Calculated Young's modulus and bulk modulus of crystals that contain nickel

The table gives Young's modulus and bulk modulus for 13 crystals that contain nickel, calculated with PBEsol in the unnamed plane-wave code.

| crystal | structure | Young's modulus (GPa) | bulk modulus (GPa) |
|---|---|---|---|
| MgNi2Te3 | P6_322 | 64 | 82.06 |
| ThNi2 | cubic Laves | 130 | 148.67 |
| NiPdSi2 | Pmm2 | 132 | 178.79 |
| NiCu3 | Cu3Au type | 165 | 183.74 |
| Al3NiCuRu | Amm2 | 179 | 153.36 |
| NiPtAs4 | P2_1/c | 199 | 142.03 |
| Al6CoNiCu2 | P3m1 | 217 | 131.52 |
| AlNiRu | P3m1 | 247 | 213.33 |
| Ta8Ni3Pt | P422 | 255 | 238.62 |
| Ta4NiPt | I422 | 265 | 243.49 |
| Fe2Co3Ni3 | Fmmm | 276 | 221.03 |
| VNi4Mo | Pmmn | 277 | 249.40 |
| NiPtMo2 | Pmm2 | 331 | 283.77 |

Crystals with a higher bulk modulus mostly have a higher Young's modulus as well. One exception: NiPdSi2 has a higher bulk modulus than Al6CoNiCu2, 178.79 GPa against 131.52 GPa, but a lower Young's modulus, 132 GPa against 217 GPa. Among the crystals, the 4 that contain platinum average 262 GPa in Young's modulus. The others average 187 GPa.